# Table of Debye temperature, formation energy, longitudinal speed of sound and elastic constant C44 for crystals of two elements

For 10 crystals of two elements, the table reports the Debye temperature, formation energy, longitudinal speed of sound and elastic constant C44 as calculated with MACE-MPA-0 in MACE 0.3.16.

```
crystal               elastic Debye temperature (K)  formation energy (eV/atom)  longitudinal speed of sound (km/s)  C44 (GPa)
Cu3Rh (R-3m)                                  365.5                       0.039                                4.97       55.4
Ta3Pt (Pm-3n)                                 314.5                      −0.447                                4.98       86.1
LaN (rock salt)                               376.7                      −1.380                                5.50       68.6
SrO (rock salt)                               431.1                      −2.859                                5.74       53.8
Ni3Si (Cu3Au type)                            528.1                      −0.443                                6.57      131.2
CaAl2 (cubic Laves)                           485.7                      −0.341                                6.73       41.9
Mg2Si (antifluorite)                          481.5                      −0.112                                6.83       30.1
Si9Sn (R3m)                                   444.3                       0.064                                6.84       33.7
Sc2N (I4_1/amd)                               610.0                      −1.306                                7.75       96.7
MgB2 (P6/mmm)                                1009.8                      −0.145                               10.76       70.0
```

The longitudinal speed of sound ranges from 4.97 km/s for Cu3Rh to 10.76 km/s for MgB2. As a rule, the Debye temperature is higher where the longitudinal speed of sound is higher, with some exceptions. Compared with Ni3Si, Si9Sn has a higher longitudinal speed of sound (6.84 km/s against 6.57 km/s) and still a Debye temperature that is lower (444.3 K against 528.1 K).